### Density of states near the Fermi level, formation energy and lattice parameter a of crystals of space group P3m1 that contain sulfur, calculated values

Using PBE+D3(BJ) in VASP, we calculated the density of states near the Fermi level, formation energy and lattice parameter a of 10 crystals of space group P3m1 that contain sulfur, which the table below summarizes.

| crystal | DOS within 0.2 eV of the Fermi level (states/eV per atom) | formation energy (eV/atom) | a (Å) |
|---|---|---|---|
| InAuS2 | 0.19 | -0.2636 | 4.1290 |
| TiMo2SeS5 | 0.20 | -1.0326 | 3.2197 |
| WSnSe2S2 | 0.24 | -0.3418 | 3.4249 |
| ZrHfNbS6 | 0.30 | -1.4649 | 3.5202 |
| TlAuS2 | 0.36 | -0.0301 | 4.1643 |
| NbSnS4 | 0.38 | -0.7772 | 3.5024 |
| TiMoTe2S2 | 0.43 | -0.7536 | 3.3950 |
| NbWSe2S2 | 0.47 | -0.8643 | 3.2862 |
| NbPtSe3S | 0.48 | -0.6205 | 3.5652 |
| NbVTeS3 | 0.58 | -0.9087 | 3.3211 |

Where the formation energy is higher, the lattice parameter a is usually larger too. Compared with ZrHfNbS6, TiMoTe2S2 has a higher formation energy (-0.7536 eV/atom against -1.4649 eV/atom) but a smaller lattice parameter a (3.3950 Å against 3.5202 Å), contrary to the trend.